**A table of formation energy, density and mean nearest-neighbour distance for crystals that contain selenium**

The table lists the calculated formation energy, density and mean nearest-neighbour distance of 11 crystals that contain selenium, obtained at the PBEsol level with VASP.

| crystal | formation energy (eV/atom) | density (g/cm³) | mean nearest-neighbour distance (Å) |
|---|---|---|---|
| LiW6Se8 (R-3) | -0.4237 | 9.8 | 2.53 |
| SnPb7Se4S4 (Cmmm) | -0.5195 | 7.8 | 2.97 |
| GePbTeSe (R3m) | -0.2893 | 7.4 | 2.91 |
| InSe (NiAs type) | -0.4123 | 6.5 | 2.92 |
| SnSe (rock salt) | -0.4516 | 6.2 | 2.97 |
| Zn4HgTe2Se3 (R3m) | -0.4503 | 6.2 | 2.51 |
| Sn5TeSe4 (I-4m2) | -0.2052 | 6.1 | 2.84 |
| CuSbSe2 (P3m1) | -0.0002 | 5.7 | 2.47 |
| Li2In4Bi2Se3S (C2) | -0.4880 | 5.6 | 2.58 |
| CaZnSeS (R3m) | -1.2099 | 3.4 | 2.44 |
| ScAlSeS2 (P2/m) | -1.1771 | 3.3 | 2.43 |

Broadly, the crystals with the higher densities were also those with the larger mean nearest-neighbour distances. One exception was LiW6Se8 compared with SnSe. Its density was higher, at 9.8 g/cm³ versus 6.2 g/cm³, but its mean nearest-neighbour distance, at 2.53 Å, was smaller than the 2.97 Å of SnSe. The density ranged from 3.3 g/cm³ for ScAlSeS2 to 9.8 g/cm³ for LiW6Se8.